Below are the mean nearest-neighbour distance and density for 15 crystals of four elements, calculated with PBE as implemented in GPAW 26.7.0. Unlike the other columns, the mean atomic mass is simply worked out from the formula.

```
crystal      structure  mean nearest-neighbour distance (Å)  density (g/cm³)  mean atomic mass (u)
Ti4AlInP2        P-6m2                               2.5249              4.7                 49.40
HfNb2Mo2C5        Imm2                               2.2146              9.2                 61.63
SrTaSi2Sn2        Amm2                               2.7872              6.6                 93.69
AlGa3As2P2        Cmm2                               2.4250              4.1                 55.99
Ge8Te3Se2S3       C2/m                               2.6938              5.4                 76.12
TiAl12WMo2         P-1                               2.6741              5.1                 46.71
GeBi2Te2Se2       Imm2                               2.7750              6.6                129.10
Sr2AlCdBi4       I-4m2                               3.2335              7.5                143.82
Cs2INO8          I-4m2                               1.8730              3.4                 44.56
Ba2MgIrO6        Fm-3m                               2.1592              7.2                 58.72
HfSnSO2         P4/mmm                               2.3364              6.8                 72.25
Li3PSeS3            Cm                               2.2333              2.3                 28.37
ZrTaAlC          P-3m1                               2.3992              8.2                 77.79
Y2SiGeO7            Pm                               1.7928              4.3                 35.50
SnBiSbTe4        I-4m2                               3.0996              6.5                137.12
```

As a rough rule in this table, the density is higher for crystals whose mean atomic mass is higher, although not every pair follows it. One pair that goes against the trend is SnBiSbTe4 and HfNb2Mo2C5. The mean atomic mass is 137.12 u for SnBiSbTe4 and 61.63 u for HfNb2Mo2C5, while the density is 6.5 g/cm³ and 9.2 g/cm³, so the density of SnBiSbTe4 is lower despite its higher mean atomic mass. The reason SnBiSbTe4 ends up less dense than HfNb2Mo2C5 despite its heavier atoms is that each atom occupies more space, 34.9 Å³ compared with 11.1 Å³. Density is the mean atomic mass over the volume per atom, so the extra volume outweighs the extra mass. The density spans from 2.3 g/cm³ for Li3PSeS3 up to 9.2 g/cm³ for HfNb2Mo2C5. The mean density is 3.7 g/cm³ over the 3 crystals that contain phosphorus and 6.4 g/cm³ over the others.